**On the density of states near the Fermi level, defect formation energy and outward shift of the neighbours of point defects in crystals that contain rhenium**

Listed below are the density of states near the Fermi level, defect formation energy and outward shift of the neighbours of 6 point defects in crystals that contain rhenium, each of them calculated at the PBE level with the unnamed plane-wave code.

| crystal | crystal structure | defect | DOS within 0.4 eV of the Fermi level (states/eV per atom) | defect formation energy (eV) | mean outward shift of neighbours (Å) |
|---|---|---|---|---|---|
| TiReSi | P-62m | Re-on-Si antisite (6-fold site), cell of 27 atoms | 0.39 | 3.66 | 0.082 |
| Re2C | P6_3/mmc | Re vacancy, cell of 23 atoms | 0.39 | 4.38 | 0.020 |
| Mn5Pt2Re | P4/mmm | Pt vacancy (next to 12 Mn), cell of 31 atoms | 0.92 | 3.58 | −0.020 |
| ReMoTe2S2 | Imm2 | S vacancy (next to 1 Mo and 2 Re), cell of 23 atoms | 0.47 | 3.64 | −0.034 |
| NbReSi | P-62m | Si vacancy (6-fold site), cell of 26 atoms | 0.41 | 1.45 | −0.087 |
| Re7B3 | P6_3mc | Re vacancy (site 1 of 3), cell of 39 atoms | 0.51 | 1.52 | −0.147 |

The largest outward shift of the neighbours in the table is found for the Re-on-Si antisite in TiReSi, namely 0.082 Å, and the smallest for the Re vacancy in Re7B3, namely −0.147 Å. Looking across the table, the outward shift of the neighbours is mostly larger where the defect formation energy is higher, even if this does not hold for every pair of crystals. The comparison between the Re vacancy in Re2C and the Re-on-Si antisite in TiReSi does not fit this picture. The defect formation energy of the Re vacancy in Re2C is 4.38 eV, higher than the 3.66 eV of the Re-on-Si antisite in TiReSi, but the outward shift of the neighbours of the Re vacancy in Re2C is smaller, at 0.020 Å compared with 0.082 Å. The Re-on-Si antisite in TiReSi and the S vacancy in ReMoTe2S2 share almost the same defect formation energy (3.66 eV as against 3.64 eV), and yet the outward shift of the neighbours of the Re-on-Si antisite in TiReSi, 0.082 Å, stands clearly apart from the −0.034 Å of the S vacancy in ReMoTe2S2.